## Density and volume per atom across crystals that contain bismuth

For 16 crystals that contain bismuth we calculated the density and volume per atom with PBEsol in GPAW 26.7.0, and the results are gathered in the table below.

| crystal | structure | density (g/cm³) | volume per atom (Å³) |
|---|---|---|---|
| K2LiBiI6 | Fm-3m | 4.24 | 41.4 |
| Bi3Sb | Fm-3m | 10.72 | 29.0 |
| Au3Bi2Sb | P3m1 | 11.60 | 27.0 |
| ZnCd5BiAsP2 | Amm2 | 6.61 | 24.4 |
| NaAu4Bi2 | R-3m | 12.88 | 22.6 |
| CuBi | R-3m | 10.75 | 21.1 |
| Ca2TaBiO6 | Amm2 | 4.49 | 20.9 |
| Cu3BiSe4 | C2/m | 7.51 | 19.8 |
| Cu3Bi2 | P-3m1 | 10.25 | 19.7 |
| SrBiClO2 | Cmcm | 6.18 | 19.6 |
| BaBiO3 | cubic perovskite | 7.92 | 16.5 |
| Sr2TaBiO6 | P4/mmm | 7.27 | 15.1 |
| TaBiO4 | I4_1/a | 9.54 | 13.2 |
| Sc2InBiN4 | P4/mmm | 7.55 | 12.9 |
| KTi2BiO6 | P4/mmm | 6.20 | 11.8 |
| Fe2BiAsO6 | R3 | 6.94 | 11.8 |

If we separate out the 7 crystals that contain oxygen, their mean volume per atom is 15.6 Å³, against 24.2 Å³ for the remainder of the table. Knowing the density of a crystal here does not tell you much about its volume per atom, since the two are not related in any obvious way. Density is the mean atomic mass divided by the volume per atom. With the mass in u and the volume in Å³, multiplying the quotient by 1.6605 gives the density in g/cm³.